Change in volume per atom and maximum gap near the Fermi level for point defects in crystals that contain sulfur

Listed below are 9 point defects in crystals that contain sulfur with their change in volume per atom and maximum gap near the Fermi level. All values were calculated with PBEsol, using GPAW.

| crystal | crystal structure | defect | change in volume (%) | max. gap near the Fermi level (eV) |
|---|---|---|---|---|
| Mn2SeS | R-3m | Br-doped, cell of 28 atoms | -0.3 | 0.5 |
| MgIn2S4 | spinel | As-doped, cell of 28 atoms | 1.1 | 0.9 |
| Cu2ZnSnS4 | I-4 | Al-doped, cell of 32 atoms | -1.8 | 0.3 |
| Ga2HgS4 | I-4 | In-doped, cell of 35 atoms | 1.4 | 1.5 |
| LaCuSO | P4/nmm | Cl-doped, cell of 32 atoms | 4.0 | 1.3 |
| CoAsS | P2_13 | 25% P | 0.3 | 0.4 |
| BaCa2S3 | P-3m1 | Br-doped, cell of 24 atoms | 0.5 | 1.9 |
| ZnGa2S4 | I-4 | Co-doped, cell of 35 atoms | -0.6 | 0.9 |
| Rb2S | antifluorite | 25% I | 11.7 | 1.4 |

Of the crystals listed, Br-doped BaCa2S3 has the largest maximum gap near the Fermi level (1.9 eV). The smallest belongs to Al-doped Cu2ZnSnS4 (0.3 eV). Crystals with a larger maximum gap near the Fermi level mostly have a larger change in volume per atom as well.

Not every pair follows the tendency. Br-doped BaCa2S3 has a larger maximum gap near the Fermi level than Cl-doped LaCuSO (1.9 eV and 1.3 eV), but its change in volume per atom is smaller (0.5 % and 4.0 %). Co-doped ZnGa2S4 and CoAsS with 25% P give one more counter-example. With the larger maximum gap near the Fermi level of the two, 0.9 eV against 0.4 eV, Co-doped ZnGa2S4 still has the smaller change in volume per atom: -0.6 % against 0.3 %.